## Computed mean nearest-neighbour distance and band gap for a set of crystals of space group P-3m1 that contain oxygen

Here we look at 10 crystals of space group P-3m1 that contain oxygen. Their mean nearest-neighbour distance and band gap, as listed below, are results of calculations with RPBE, performed in SIESTA. The column of mean atomic masses requires no calculation of this kind, since it is determined by the formula alone.

| crystal | mean nearest-neighbour distance (Å) | band gap (eV) | mean atomic mass (u) |
|---|---|---|---|
| Zr4In2BO | 2.55 | 0.00 | 77.67 |
| La2SO2 | 2.57 | 3.15 | 68.38 |
| La2O3 | 2.46 | 3.89 | 65.16 |
| Ba2SrSn3O9 | 2.28 | 0.00 | 57.49 |
| Ba2SrZr3O9 | 2.30 | 3.09 | 52.00 |
| W2MoO9 | 1.92 | 0.23 | 50.64 |
| GaInCu2O4 | 1.96 | 0.21 | 46.95 |
| CsScMo2O8 | 1.96 | 3.43 | 41.48 |
| ScGaCu2O4 | 1.94 | 0.78 | 38.22 |
| ScAlCu2O4 | 1.93 | 1.67 | 32.88 |

Among these crystals, the mean nearest-neighbour distance is largest for La2SO2 and smallest for W2MoO9, with values of 2.57 Å and 1.92 Å respectively. Broadly speaking, the mean atomic mass increases with the mean nearest-neighbour distance in this set, so that a larger mean nearest-neighbour distance generally means a higher mean atomic mass. The tendency does not hold for every pair. Compare CsScMo2O8 and W2MoO9: CsScMo2O8 has the larger mean nearest-neighbour distance (1.96 Å against 1.92 Å), while its mean atomic mass is lower (41.48 u against 50.64 u).